For 19 crystals of space group Pm I computed the mean nearest-neighbour distance and density with PBEsol in the unnamed plane-wave code. The table gives the results.

<table>
<tr><th>crystal</th><th>mean nearest-neighbour distance (Å)</th><th>density (g/cm³)</th></tr>
<tr><td>Si7Sn</td><td>2.374</td><td>3.037</td></tr>
<tr><td>Si6SnC</td><td>2.159</td><td>3.306</td></tr>
<tr><td>ScAl6Te2C2</td><td>2.216</td><td>4.055</td></tr>
<tr><td>HfSi4CN8</td><td>1.669</td><td>4.587</td></tr>
<tr><td>SiGe2Sn</td><td>2.455</td><td>4.911</td></tr>
<tr><td>ZrSiGe4Sn2</td><td>2.535</td><td>5.037</td></tr>
<tr><td>AlGaIn2As4</td><td>2.495</td><td>5.139</td></tr>
<tr><td>Al2GaIn</td><td>2.804</td><td>5.169</td></tr>
<tr><td>Ga6Sb3As2P</td><td>2.472</td><td>5.327</td></tr>
<tr><td>ZrWO5</td><td>1.891</td><td>6.176</td></tr>
<tr><td>BaCaSn2O6</td><td>2.151</td><td>6.224</td></tr>
<tr><td>Ni3PdSi4</td><td>2.297</td><td>6.547</td></tr>
<tr><td>Zr3Nb2Cr3N8</td><td>2.114</td><td>7.389</td></tr>
<tr><td>Hf2TiGeO8</td><td>1.893</td><td>7.680</td></tr>
<tr><td>Al2AgAu</td><td>2.627</td><td>8.898</td></tr>
<tr><td>Cu3Ag3Sn2</td><td>2.683</td><td>9.685</td></tr>
<tr><td>Ni2Pt2Si3Ge</td><td>2.327</td><td>10.087</td></tr>
<tr><td>Pd2Pt2Si3Ge</td><td>2.430</td><td>10.474</td></tr>
<tr><td>Ga2Pd3PtGe2</td><td>2.492</td><td>10.615</td></tr>
</table>

Of all entries, Ga2Pd3PtGe2 shows the highest density, at 10.615 g/cm³, while the lowest density belongs to Si7Sn, at 3.037 g/cm³. The density and the mean nearest-neighbour distance do not appear to be related in any clear way here. The 3 crystals that contain platinum have a mean density of 10.392 g/cm³, the others one of 5.823 g/cm³.